I computed the formation energy, maximum zone-centre phonon frequency without LO shift and volume per atom of 9 crystals of space group I4mm that contain lead at the PET-OMat-S level with UPET 0.3.1, and the table below summarizes the values.

\begin{tabular}{lrrr}
\hline
crystal & formation energy (eV/atom) & max. phonon at Γ, no LO shift (cm⁻¹) & volume per atom (Å³) \\
\hline
LaNi2SiPb & -0.474 & 337.68 & 19.32 \\
BaNi2GePb & -0.286 & 244.63 & 22.81 \\
LaNi2SnPb & -0.355 & 224.39 & 21.85 \\
SnPb4Se2S3 & -0.527 & 200.03 & 27.92 \\
Ge4PbTe3Se2 & -0.156 & 199.96 & 28.56 \\
MgPb2Te2Se & -0.575 & 197.95 & 30.86 \\
SnPb2Se2S & -0.512 & 169.89 & 28.54 \\
ZnPb2Te2Se & -0.330 & 150.27 & 30.07 \\
HgPb2Te2Se & -0.291 & 116.86 & 32.41 \\
\hline
\end{tabular}

The smallest volume per atom in this set is that of LaNi2SiPb (19.32 Å³), and the largest is that of HgPb2Te2Se (32.41 Å³). Looking at the volumes per atom and maximum zone-centre phonon frequencies without LO shift together, a larger volume per atom is mostly accompanied by a lower maximum zone-centre phonon frequency without LO shift. The tendency does not hold for BaNi2GePb and LaNi2SnPb. The volume per atom of BaNi2GePb is larger (22.81 Å³, against 21.85 Å³ for LaNi2SnPb). Its maximum zone-centre phonon frequency without LO shift is higher (244.63 cm⁻¹, against 224.39 cm⁻¹). Separating the 6 crystals that contain selenium from the rest gives mean volumes per atom of 29.73 Å³ and 21.33 Å³, respectively. These calculations do not show whether all of these crystals can be made. Some of them exist only on paper.